### A table of degree of spin polarisation near the Fermi level and density for crystals of space group R3 that contain cobalt

For 9 crystals of space group R3 that contain cobalt we calculated the degree of spin polarisation near the Fermi level and density with PBE, using VASP, and the results are collected in the table below.

```
crystal,degree of spin polarisation (%),density (g/cm³)
FeCo3Si3Ge,61.13,7.1
Fe4Co3,59.83,8.3
Co3RuSi4,49.07,7.0
Mn3CoSi4,24.81,6.2
Al3Co4Si,2.79,6.1
Co3RuSi3Ge,53.45,7.6
Nb3CoAgMo3,10.47,9.4
CoCuGe2O6,99.98,5.9
Co3Ni3RuGe,37.77,9.1
```

Nb3CoAgMo3 stands out with the highest density, 9.4 g/cm³, whereas the lowest value, 5.9 g/cm³, is found for CoCuGe2O6. No consistent trend links the density to the degree of spin polarisation near the Fermi level in these data. Averaged over the 5 crystals that contain silicon, the density is 6.8 g/cm³, whereas the remaining crystals average 8.2 g/cm³.